### A table of formation energy, density, band gap and volume per atom for crystals that contain chlorine

The table below gives the formation energy, density, band gap and volume per atom for 18 crystals that contain chlorine. All numbers come from PBE calculations run in VASP.

```
crystal                    formation energy (eV/atom)  density (g/cm³)  band gap (eV)  volume per atom (Å³)
Cs2LiCl3 (Cmcm)                                -1.935             3.18           5.13                32.960
RbKSr2Cl6 (Cmmm)                               -2.284             2.46           4.81                34.587
CsNaCl2 (Cmcm)                                 -1.891             2.91           4.67                32.364
K3BrCl2 (P-6m2)                                -1.892             2.16           4.31                34.293
CaPb2Cl6 (I4/mmm)                              -1.438             4.03           2.48                30.529
Tl3ICl2 (P-6m2)                                -0.924             5.94           2.11                37.811
Cs2Pb2I3Cl3 (Pmmm)                             -1.315             4.28           1.35                45.309
Cs4TaBiCl12 (R-3m)                             -1.651             3.36           1.13                37.005
TiBrCl (P4/nmm)                                -1.029             4.00           0.87                22.598
In2PCl (Pmn2_1)                                -0.401             4.71           0.47                26.097
CuCl (rock salt)                               -0.232             4.85           0.26                16.946
Zn2SnPCl3 (P4/mmm)                             -0.550             4.07           0.00                22.547
Li6FeCl8 (Fm-3m)                               -1.610             2.31           0.00                18.282
V2Cl (C222)                                    -0.150             5.05           0.00                15.065
KCuCl3 (cubic perovskite)                      -1.111             3.03           0.00                22.938
Ga2PCl (R-3m)                                  -0.301             4.13           0.00                20.703
InAgPCl (P-6m2)                                 0.004             4.54           0.00                26.430
Ga7CCl12 (R-3)                                 -0.643             3.41           0.00                22.544
```

In most cases, a higher formation energy goes with a higher density. One exception can be seen when Li6FeCl8 is compared with Cs2LiCl3. Li6FeCl8 has the higher formation energy, -1.610 eV/atom against -1.935 eV/atom. But its density is lower, 2.31 g/cm³ against 3.18 g/cm³. Tl3ICl2 has a density of 5.94 g/cm³. This is the highest density in the table. K3BrCl2 has the lowest density, at 2.16 g/cm³. The 3 crystals that contain potassium have a mean density of 2.55 g/cm³. The other crystals have a mean density of 4.05 g/cm³.

The band gaps here come from PBE. Such band gaps are usually smaller than the measured ones.